In this example we computed the mean nearest-neighbour distance, band gap and density of 6 crystals that contain tin. Every calculation used MS-B86bl and was run in VASP.

| crystal | structure | mean nearest-neighbour distance (Å) | band gap (eV) | density (g/cm³) |
|---|---|---|---|---|
| Ag4Au4Sn | Imm2 | 2.89 | 0.000 | 13.96 |
| PtSn2 | Pnnm | 2.68 | 0.000 | 10.43 |
| SiSnAs2 | I-42d | 2.51 | 0.000 | 5.12 |
| BaSnO3 | cubic perovskite | 2.26 | 0.879 | 6.98 |
| Ba2TiSnO6 | Fm-3m | 2.19 | 2.993 | 6.50 |
| Ti3SnO8 | Immm | 1.98 | 2.070 | 4.85 |

The mean nearest-neighbour distance and the density tended to move together. Crystals whose mean nearest-neighbour distance was larger mostly had a density that was higher. The trend breaks for SiSnAs2 and BaSnO3. Although the mean nearest-neighbour distance of SiSnAs2 is larger (2.51 Å, compared with 2.26 Å for BaSnO3), the density of SiSnAs2 is lower (5.12 g/cm³, compared with 6.98 g/cm³).